Crystals that contain lutetium: shear modulus, transverse speed of sound and elastic constant C12

Calculations with SevenNet-0 in SevenNet gave the shear modulus, transverse speed of sound and elastic constant C12 listed here for 15 crystals that contain lutetium.

| crystal | structure | shear modulus (GPa) | transverse speed of sound (km/s) | C12 (GPa) |
|---|---|---|---|---|
| LuGaIn2 | P4/mmm | 11.11 | 1.13 | 47.30 |
| Lu3Sc5Te | P-62m | 13.24 | 1.45 | 54.42 |
| Lu5Sc3Te | P-62m | 13.45 | 1.31 | 54.21 |
| Lu3InS4 | Pm-3m | 18.70 | 1.55 | 35.51 |
| LuPtBi | P4_2/mmc | 21.31 | 1.29 | 82.72 |
| LaLuPCl | R3m | 22.66 | 1.87 | 43.16 |
| La2LuY3O9 | P3m1 | 26.23 | 2.00 | 137.71 |
| LaLuY2O6 | P3m1 | 27.28 | 1.99 | 140.71 |
| GdLuO3 | P3m1 | 32.53 | 1.87 | 150.44 |
| LaLuGa2O6 | P4/mmm | 46.52 | 2.42 | 142.82 |
| LuGaO3 | R-3 | 63.10 | 2.77 | 155.07 |
| LuYO3 | R32 | 63.77 | 2.97 | 132.72 |
| LuSc2AlO6 | P-6m2 | 67.70 | 3.57 | 142.16 |
| LuTaSiGeO8 | I-4m2 | 78.53 | 3.34 | 66.45 |
| LuSc2AlO6 | R3 | 81.11 | 3.81 | 146.91 |

The elastic constant C12 is highest for LuGaO3 (155.07 GPa) and lowest for Lu3InS4 (35.51 GPa). Across the table, the elastic constant C12 tends to be higher in crystals whose shear modulus is higher. LuTaSiGeO8 and GdLuO3 go against this tendency. The shear modulus of LuTaSiGeO8 is higher (78.53 GPa against 32.53 GPa), yet its elastic constant C12 is lower: 66.45 GPa against 150.44 GPa.

These results do not establish that every listed crystal can be synthesized. Some are known only from calculations.